Listed below are the density of states near the Fermi level and net spin moment per atom of 12 films with (11-20) faces, as obtained from calculations at the r2SCAN level with VASP. Prior to these calculations, all structures were relaxed with PBEsol.

| crystal | crystal structure | film | DOS within 0.2 eV of the Fermi level (states/eV per atom) | net moment per atom (μB) |
|---|---|---|---|---|
| VC(11-20) | WC type | 5.6 Å | 0.54 | 0.1 |
| NiCu3(11-20) | R-3m | 3.7 Å | 0.48 | 0.2 |
| NiCu(11-20) | WC type | 8.6 Å | 0.72 | 0.3 |
| Al3Co(11-20) | R-3m | 8.4 Å | 0.42 | 0.3 |
| NiPd(11-20) | WC type | 6.6 Å | 0.77 | 0.6 |
| NiPt(11-20) | WC type | 5.4 Å | 0.89 | 0.6 |
| Ni(11-20) | hcp | 7.3 Å | 1.11 | 0.7 |
| CaMn2P2(11-20) | P-3m1 | 5.6 Å | 0.55 | 1.2 |
| SrMn2P2(11-20) | P-3m1 | 7.5 Å | 0.58 | 1.3 |
| FeNiPt(11-20) | P3m1 | 5.3 Å | 0.78 | 1.4 |
| CoRh(11-20) | R-3m | 9.1 Å | 0.91 | 1.5 |
| MnCo(11-20) | WC type | 4.9 Å | 0.90 | 2.7 |

For most pairs of crystals in the table, the one with the higher density of states near the Fermi level also has the larger net spin moment per atom. An exception is NiPt(11-20). Its density of states near the Fermi level (0.89 states/eV per atom) is higher than that of SrMn2P2(11-20) (0.58 states/eV per atom), yet its net spin moment per atom, 0.6 μB, is smaller than the 1.3 μB of SrMn2P2(11-20). With density of states near the Fermi level values of 0.89 states/eV per atom and 0.90 states/eV per atom, NiPt(11-20) and MnCo(11-20) are almost indistinguishable in this respect, whereas their net spin moment per atom values, 0.6 μB and 2.7 μB, are clearly distinct.